# Band gap, mean nearest-neighbour distance and density of states near the Fermi level for crystals of space group I-42m

Calculations with PBE in CP2K 2026.2 provided the band gap, mean nearest-neighbour distance and density of states near the Fermi level for the 7 crystals of space group I-42m in the following table.

| crystal | band gap (eV) | mean nearest-neighbour distance (Å) | DOS within 0.2 eV of the Fermi level (states/eV per atom) |
|---|---|---|---|
| KScNb2O6 | 0.000 | 2.1268 | 0.617 |
| CdCu2PbTe4 | 0.000 | 2.6992 | 0.290 |
| CrCu2SnS4 | 0.000 | 2.3253 | 0.404 |
| InAgSn2O6 | 0.000 | 2.1574 | 0.066 |
| Li2Cu2WS4 | 0.000 | 2.3493 | 0.822 |
| FeCu2SnS4 | 0.000 | 2.3309 | 0.275 |
| MnCu2SnS4 | 0.000 | 2.3578 | 0.114 |

The mean nearest-neighbour distance ranges from 2.1268 Å for KScNb2O6 to 2.6992 Å for CdCu2PbTe4. No clear connection between mean nearest-neighbour distance and density of states near the Fermi level appears in these data.